**Calculated electron affinity, ionisation energy and minimum direct gap of films that contain oxygen**

We report the electron affinity, ionisation energy and minimum direct gap of 9 films that contain oxygen, calculated at the PBEsol+D3(BJ) level with GPAW. Prior to these calculations, all structures were relaxed using PBE.

| crystal | crystal structure | film | electron affinity (eV) | ionisation energy (eV) | minimum direct gap (eV) |
|---|---|---|---|---|---|
| Al2CO(010) | Ima2 | 7.8 Å | 3.737 | 4.219 | 0.5 |
| ZnO(10-10) | wurtzite | 11.4 Å | 5.052 | 5.905 | 0.9 |
| In2O3(0001) | R-3c | 4.9 Å | 4.642 | 5.786 | 1.1 |
| SnSiO4(010) | Cmmm | 13.0 Å | 5.976 | 7.332 | 1.4 |
| GeO2(100) | rutile | 9.0 Å | 6.449 | 8.344 | 1.9 |
| SiGeO4(100) | Cmmm | 15.3 Å | 5.633 | 7.919 | 2.3 |
| MgSiO3(001) | C2/c | 5.0 Å | 2.622 | 5.758 | 3.2 |
| MgO(001) | rock salt | 17.0 Å | 1.635 | 5.376 | 3.7 |
| SiO2(100) | – | 8 Å, O at the surface | 4.080 | 8.646 | 4.6 |

SiO2(100) shows the highest ionisation energy of the set (8.646 eV). At the other end lies Al2CO(010), with 4.219 eV. A higher ionisation energy is, for the most part, accompanied by a larger electron affinity.

SiO2(100) and SnSiO4(010) run counter to this tendency. The ionisation energy of SiO2(100) (8.646 eV) exceeds that of SnSiO4(010) (7.332 eV), whereas the electron affinity of SiO2(100) (4.080 eV) is smaller than that of SnSiO4(010) (5.976 eV). In2O3(0001) and MgSiO3(001) have nearly the same ionisation energy (5.786 eV and 5.758 eV) but clearly different values of the electron affinity (4.642 eV and 2.622 eV). Among the 4 crystals that contain silicon, the mean ionisation energy is 7.414 eV. The remaining crystals have a mean of 5.926 eV.